### Crystals of space group Pm-3m that contain arsenic: bulk modulus, density and shear modulus

Take 12 crystals of space group Pm-3m that contain arsenic. Their bulk modulus, density and shear modulus, as listed below, were obtained from PET-MAD-S 1.6 calculations in UPET.

```
crystal   bulk modulus (GPa)  density (g/cm³)  shear modulus (GPa)
Lu4As3P                   89            8.904                70.07
Th3ScAs4                  92            8.343                55.75
As                        73            6.234                27.76
La4SbAs3                  57            6.102                39.99
ThSc3As4                  95            6.020                59.59
Ga3AlAs4                  83            5.938                38.37
GaAl3As4                  86            5.067                45.52
Ca3AsI3                   31            3.964                20.40
Ca3AsBr3                  36            3.472                24.90
Mg3GaAs                   38            2.909                15.07
Ca3AsF3                   45            2.714                33.30
Ca3AsCl3                  39            2.635                27.79
```

The density and the bulk modulus tend to move together. A higher density usually comes with a higher bulk modulus. There can be exceptions. La4SbAs3 and GaAl3As4 break the pattern. The density of La4SbAs3 is higher: 6.102 g/cm³ against 5.067 g/cm³. But its bulk modulus is lower: 57 GPa against 86 GPa. Look at the 4 crystals that contain calcium. On average their density is 3.196 g/cm³. For the rest it is 6.190 g/cm³.